# Lattice parameter a, density of states near the Fermi level and Fermi velocity for a set of crystals of space group F-43m that contain silver

The values of lattice parameter a, density of states near the Fermi level and Fermi velocity in this table are calculated, not measured. They come from PBE runs in Quantum ESPRESSO for 17 crystals of space group F-43m that contain silver. The mean atomic mass needs no calculation. The formula fixes it.

| crystal | mean atomic mass (u) | a (Å) | DOS within 0.2 eV of the Fermi level (states/eV per atom) | mean Fermi velocity (×10⁵ m/s) |
|---|---|---|---|---|
| NiCu2Ag | 73 | 5.949 | 0.467 | 5.72 |
| GaNiCuAg | 75 | 6.038 | 0.442 | 7.76 |
| AlNiAgRu | 74 | 6.094 | 1.097 | 2.55 |
| AlCuAgPt | 98 | 6.213 | 0.322 | 10.59 |
| Ni2AgSn | 86 | 6.235 | 0.633 | 5.62 |
| Cu2AgSn | 88 | 6.402 | 0.223 | 11.81 |
| Li2AgPb | 82 | 6.739 | 0.276 | 9.84 |
| NiCuAgSn | 87 | 6.269 | 0.416 | 8.02 |
| AlCu2Ag | 65 | 6.086 | 0.272 | 12.32 |
| AlNiCuAg | 64 | 6.019 | 0.417 | 8.26 |
| TiCu2Ag | 71 | 6.154 | 0.858 | 3.08 |
| Li2InAg | 59 | 6.572 | 0.327 | 10.23 |
| AlAgRhRu | 85 | 6.187 | 1.230 | 2.81 |
| Li2AgSn | 60 | 6.598 | 0.274 | 9.89 |
| Cu2AgPb | 111 | 6.566 | 0.253 | 10.06 |
| InCu2Ag | 87 | 6.347 | 0.280 | 12.54 |
| Li2AlAg | 37 | 6.305 | 0.327 | 9.89 |

Sorting by Fermi velocity roughly sorts by density of states near the Fermi level in the opposite direction. The match is not exact. InCu2Ag has a higher Fermi velocity than Cu2AgPb, at 12.54 ×10⁵ m/s against 10.06 ×10⁵ m/s. Yet its density of states near the Fermi level is higher, at 0.280 states/eV per atom against 0.253 states/eV per atom. The density of states near the Fermi level ranges from 0.223 states/eV per atom for Cu2AgSn to 1.230 states/eV per atom for AlAgRhRu.

Calculations of this kind do not show whether all of these crystals can be made. Some exist only on paper.